## Ionisation energy and minimum direct gap of sheets that contain bismuth

Here are 15 sheets that contain bismuth, each with its ionisation energy and minimum direct gap. The numbers come from calculations with LDA, run in CP2K.

| crystal | form | ionisation energy (eV) | minimum direct gap (eV) |
|---|---|---|---|
| LaBiS2O | single layer | 5.384 | 0.8 |
| BiSb3Te6 | 2 layers | 5.009 | 0.4 |
| BiSbTeSe2 | turned 180°, Se over Se | 5.466 | 0.8 |
| Bi2Se3 | 2 layers | 5.678 | 0.5 |
| GaBiTe2Se | single layer | 5.285 | 0.9 |
| CdBiClO2 | 2 layers | 7.149 | 3.0 |
| ScBiTe2Se | single layer | 5.618 | 0.7 |
| Ge2Bi2S5 | single layer | 5.788 | 0.7 |
| BiI3 | 3 layers | 6.455 | 2.3 |
| BiSbCl6 | single layer | 7.360 | 2.8 |
| Bi4Se5S | single layer | 5.938 | 1.2 |
| BiBrO | single layer | 7.651 | 2.8 |
| BiSbBr6 | single layer | 7.031 | 2.7 |
| BiAs3Te4Se2 | single layer | 5.081 | 1.0 |
| Bi2Te2S | single layer | 5.534 | 1.2 |

There is a clear tendency here. The minimum direct gap is usually larger when the ionisation energy is higher. Bi2Se3 and BiAs3Te4Se2 go against this tendency. Bi2Se3 has the higher ionisation energy, 5.678 eV against 5.081 eV. Yet its minimum direct gap is smaller, 0.5 eV against 1.0 eV. On average, the ionisation energy is 5.332 eV for the 6 crystals that contain tellurium. For the rest, it is 6.493 eV.